For 8 films that contain copper we calculated surface energy and mean nearest-neighbour distance with PET-OMAD-S, using UPET 0.3.1, and collected the results in the table.

| crystal | crystal structure | film | surface energy (J/m²) | mean nearest-neighbour distance (Å) |
|---|---|---|---|---|
| Ti2CuAg(110) | P4mm | 6.7 Å | 1.85 | 2.60 |
| MgCuSn(110) | half-Heusler | 8.7 Å | 0.95 | 2.61 |
| CuSn(10-10) | NiAs type | 14.3 Å | 0.88 | 2.56 |
| CuAu2Sn3(10-10) | P-3m1 | 7.4 Å | 0.71 | 2.65 |
| CuS(001) | Cmcm | 13.7 Å | 0.67 | 2.18 |
| Cu2SnS3(010) | Cc | 11.4 Å | 0.45 | 2.28 |
| InCuSe2(110) | I-42d | 6.1 Å | 0.35 | 2.40 |
| CuCl(11-20) | wurtzite | 3.7 Å | 0.11 | 2.19 |

Of all entries, Ti2CuAg(110) has the highest surface energy (1.85 J/m²) and CuCl(11-20) the lowest surface energy (0.11 J/m²). The mean nearest-neighbour distance and the surface energy tend to rise together: a larger mean nearest-neighbour distance usually comes with a higher surface energy. An exception appears with CuAu2Sn3(10-10) (mean nearest-neighbour distance 2.65 Å, surface energy 0.71 J/m²) and Ti2CuAg(110) (mean nearest-neighbour distance 2.60 Å, surface energy 1.85 J/m²): the crystal with the larger mean nearest-neighbour distance, CuAu2Sn3(10-10), has the lower surface energy. For Ti2CuAg(110) and MgCuSn(110) the mean nearest-neighbour distance is almost the same, 2.60 Å and 2.61 Å, but the surface energies differ clearly, at 1.85 J/m² and 0.95 J/m².